Listed below are the calculated band gaps of 10 crystals of space group P2_1 that contain oxygen. The calculations were done with LDA in GPAW 26.7.0. The crystal structures used here had been relaxed beforehand with PBEsol. The mean atomic mass is given for reference. It depends only on the formula and was not computed.

| crystal | band gap (eV) | mean atomic mass (u) |
|---|---|---|
| SiCO4 | 6.25 | 17.35 |
| SiGeN2O | 3.79 | 28.95 |
| ScTaO4 | 3.07 | 48.32 |
| YTaO4 | 3.01 | 55.64 |
| HfNbNO3 | 2.52 | 55.57 |
| ZrNbNO3 | 2.47 | 41.02 |
| TiGeN2O | 2.47 | 32.90 |
| SnSiO4 | 2.36 | 35.13 |
| TiNbNO3 | 2.02 | 33.80 |
| WMoO6 | 1.01 | 46.97 |

We find no clear connection between the mean atomic mass and the band gap for these crystals. The mean band gap is 4.13 eV for the 3 crystals that contain silicon and 2.37 eV for all other entries.

The band gaps from LDA are, as a rule, smaller than measured band gaps.